**Substitution energy and distance to the site's neighbours computed for a set of point defects in crystals that contain silicon**

This table holds the substitution energy and distance to the site's neighbours for 7 point defects in crystals that contain silicon. None of it is measured: the numbers were computed with PET-OMat-S, using UPET 0.3.1.

```json
[
  {"crystal": "SiS2", "crystal structure": "–", "defect": "In-doped, sheet, cell of 24 atoms", "substitution energy (eV)": 1.33, "mean distance to neighbours (Å)": 2.489},
  {"crystal": "Si3Sn", "crystal structure": "R3m", "defect": "Ge-doped, cell of 28 atoms", "substitution energy (eV)": -0.14, "mean distance to neighbours (Å)": 2.551},
  {"crystal": "SiSn7", "crystal structure": "P-43m", "defect": "Sb-doped, cell of 32 atoms", "substitution energy (eV)": -0.30, "mean distance to neighbours (Å)": 2.950},
  {"crystal": "CoPtSi2", "crystal structure": "Pmc2_1", "defect": "Mn-doped, cell of 32 atoms", "substitution energy (eV)": 0.50, "mean distance to neighbours (Å)": 2.548},
  {"crystal": "Si7Ge", "crystal structure": "R-3m", "defect": "Mg-doped, cell of 32 atoms", "substitution energy (eV)": 0.09, "mean distance to neighbours (Å)": 2.698},
  {"crystal": "HfTi3Si8", "crystal structure": "C222", "defect": "Ga-doped, cell of 24 atoms", "substitution energy (eV)": 0.48, "mean distance to neighbours (Å)": 2.729},
  {"crystal": "Pt2Si", "crystal structure": "I4/mmm", "defect": "Ir-doped, cell of 24 atoms", "substitution energy (eV)": -0.07, "mean distance to neighbours (Å)": 2.698}
]
```

On the whole, the distance to the site's neighbours goes down as the substitution energy goes up. Expect some exceptions. Take Ga-doped HfTi3Si8 (substitution energy 0.48 eV, distance to the site's neighbours 2.729 Å) and Ge-doped Si3Sn (substitution energy -0.14 eV, distance to the site's neighbours 2.551 Å). The first has the higher substitution energy, but its distance to the site's neighbours is larger, which goes against the trend. The distance to the site's neighbours ranges from 2.489 Å for In-doped SiS2 up to 2.950 Å for Sb-doped SiSn7. Defects are neutral throughout, and each energy is for atoms exchanged with the pure elements.